Calculated defect formation energy and maximum shift of a host atom of silicon vacancies in crystals that contain oxygen

Below are defect formation energy and maximum shift of a host atom of 9 silicon vacancies in crystals that contain oxygen, all computed with SevenNet-l3i5+D3(BJ) using SevenNet.

```
crystal    crystal structure                                      defect  defect formation energy (eV)  max. shift of a host atom (Å)
SiGeO4               P-42_1m                Si vacancy, cell of 23 atoms                         14.84                           0.14
In2Si2O7                C2/m                Si vacancy, cell of 32 atoms                         15.00                           0.29
SiO2                   I-42d                Si vacancy, cell of 23 atoms                          7.36                           0.30
Si2SnO6                 C2/c                Si vacancy, cell of 35 atoms                         14.97                           0.34
SiGeN2O                   Cm                Si vacancy, cell of 29 atoms                         12.75                           0.35
LaTaSi2O8              I-4m2  Si vacancy (site 1 of 2), cell of 35 atoms                         10.23                           0.54
HfSiO4                  Cmmm                Si vacancy, cell of 23 atoms                         11.86                           0.57
Y2Si2O7                 C2/m                Si vacancy, cell of 32 atoms                         15.66                           0.58
TiSi2O6                 C222                Si vacancy, cell of 35 atoms                         13.12                           1.22
```

The Si vacancy in Y2Si2O7 shows the highest defect formation energy here (15.66 eV), while the Si vacancy in SiO2 shows the lowest (7.36 eV). Across these crystals, the defect formation energy says little about the maximum shift of a host atom.

Neutral defects only. Atoms are exchanged with the pure elements.